## Crystals that contain silicon: minimum direct gap, effective electron mass and formation energy

Here we have calculated the minimum direct gap, effective electron mass and formation energy for 11 crystals that contain silicon, using r2SCAN as the method and VASP as the program, and collected the results in a table. The values of mean atomic mass are not outcomes of the calculations but follow from the formula of each crystal.

```
crystal,structure,mean atomic mass (u),minimum direct gap (eV),electron mass (mₑ),formation energy (eV/atom)
HfSiO4,P2_1/c,45,3.67,1.368,-3.268
ZrSiO4,P-6m2,31,5.40,0.672,-3.242
HfTiSi2O8,Immm,34,1.84,0.902,-3.143
HfSi3O8,P-4m2,33,5.29,0.670,-3.140
RbAlSiO4,P6_3,29,5.32,0.469,-3.066
SiO2,I-42d,20,6.53,0.549,-3.052
Si3SnO8,P1,28,4.52,0.852,-2.595
Si3SnO8,C2/m,28,4.29,0.392,-2.562
Si2CO6,C2,18,7.28,0.517,-2.328
SnSiO4,Fmmm,35,3.08,0.560,-2.148
In4SiO8,C2/m,47,1.93,0.253,-1.921
```

If we sort the table by effective electron mass, HfSiO4 comes out on top with 1.368 mₑ, and In4SiO8 sits at the bottom with 0.253 mₑ. In most cases, the crystal with the larger effective electron mass of a pair is also the one whose formation energy is lower, so one property tends to fall as the other rises. An exception can be found in SnSiO4 and RbAlSiO4. With 0.560 mₑ, SnSiO4 has a larger effective electron mass than RbAlSiO4 with 0.469 mₑ, yet its formation energy (-2.148 eV/atom) is higher than the formation energy of RbAlSiO4 (-3.066 eV/atom). It can also help to split the table into groups. The 3 crystals that contain hafnium have a mean effective electron mass of 0.980 mₑ, while the rest have a mean of 0.533 mₑ.